# Computed volume per atom, formation energy and density of crystals that contain oxygen

The following table covers 8 crystals that contain oxygen. It shows their calculated volume per atom, formation energy and density, obtained with MACE-MPA-0 in MACE 0.3.16.

```
crystal     structure  volume per atom (Å³)  formation energy (eV/atom)  density (g/cm³)
Na7InO4          Cmmm                  18.2                      -1.115              2.6
Zn2CdSnO4        P4mm                  16.1                      -1.129              5.5
ZnIn2O4        I4/mmm                  12.5                      -1.161              6.8
Sr2OsGeO6       Fm-3m                  12.2                      -2.049              7.2
Ba3ZrSn2O9       Cmmm                  14.9                      -2.685              6.6
Ti3SnO8          Immm                  11.2                      -2.818              4.8
ZrNbO4         P4/nbm                  11.5                      -2.976              6.0
LuAlO3            R3c                  10.2                      -3.469              8.1
```

On the whole, a larger volume per atom goes with a higher formation energy in this table. A few crystals may not follow this. Ba3ZrSn2O9 and ZnIn2O4 go against this tendency. Ba3ZrSn2O9 has the larger volume per atom of the two (14.9 Å³ and 12.5 Å³), but its formation energy of -2.685 eV/atom is lower than that of ZnIn2O4, which is -1.161 eV/atom.